Calculated band gap and mean nearest-neighbour distance for crystals that contain selenium

This record gives calculated band gap and mean nearest-neighbour distance for 12 crystals that contain selenium. The calculations were run in the unnamed plane-wave code with r2SCAN+D3(BJ). The mean atomic mass was not a result of the calculations. It followed from the chemical formula.

\begin{tabular}{lrrr}
\hline
crystal & band gap (eV) & mean atomic mass (u) & mean nearest-neighbour distance (Å) \\
\hline
GaInAg2Se4 (I-4) & 0.65 & 89.5 & 2.4913 \\
ZrTiSe2S4 (Pm) & 0.61 & 53.2 & 2.3519 \\
Bi2Se (P-3m1) & 0.00 & 165.6 & 3.0009 \\
H16Se2C11 (P-1) & 1.56 & 10.6 & 1.1874 \\
HgSe (P3\_221) & 1.11 & 139.8 & 2.5181 \\
Bi2Se3 (R3m) & 0.52 & 131.0 & 2.8939 \\
ZnCd3Se4 (P-43m) & 1.23 & 89.8 & 2.5267 \\
Al4Ga2Tl6Se9S3 (Cm) & 0.81 & 95.0 & 2.5345 \\
GeSeS (C2/m) & 0.25 & 61.2 & 2.4555 \\
As2Se3 (C2/m) & 0.78 & 77.4 & 2.4813 \\
AlSe (C2/m) & 1.55 & 53.0 & 2.4504 \\
AlIn3Se4 (P1) & 1.59 & 85.9 & 2.5467 \\
\hline
\end{tabular}

Bi2Se came out with the largest mean nearest-neighbour distance, 3.0009 Å. At the other end, H16Se2C11 gave 1.1874 Å. As a rule, where the mean nearest-neighbour distance was larger, the mean atomic mass was higher too. Against the tendency, AlIn3Se4 shows a larger mean nearest-neighbour distance than HgSe (2.5467 Å vs. 2.5181 Å), while its mean atomic mass is lower (85.9 u vs. 139.8 u). The mean nearest-neighbour distance of HgSe (2.5181 Å) was close to that of As2Se3 (2.4813 Å), while the mean atomic mass differed markedly, at 139.8 u and 77.4 u.